**Computed lattice parameter a and density for crystals of the WC type**

Using PBE as implemented in the unnamed plane-wave code, we computed the lattice parameter a and density of 16 crystals of the WC type. The table below summarizes these values.

```
crystal   a (Å)  density (g/cm³)
AlN      2.8379              3.8
AlSn     4.2760              4.8
AlCu     2.7872              5.5
TiCo     2.8761              6.5
AlAg     2.9666              6.6
ZnIn     3.4489              6.7
SnC      3.3470              7.3
InCd     3.2808              7.3
AlRh     2.9505              7.5
InN      3.2609              7.9
ZrHf     3.2168              9.7
PbBi     3.4899             10.8
TiAu     2.9778             11.6
TaC      3.0529             13.8
CuAu     2.8591             14.1
AuPt     2.8242             19.4
```

Of all the entries, AlSn reaches the largest lattice parameter a, 4.2760 Å, whereas AlCu shows the smallest, 2.7872 Å. Across these crystals, knowing the density says little about the lattice parameter a.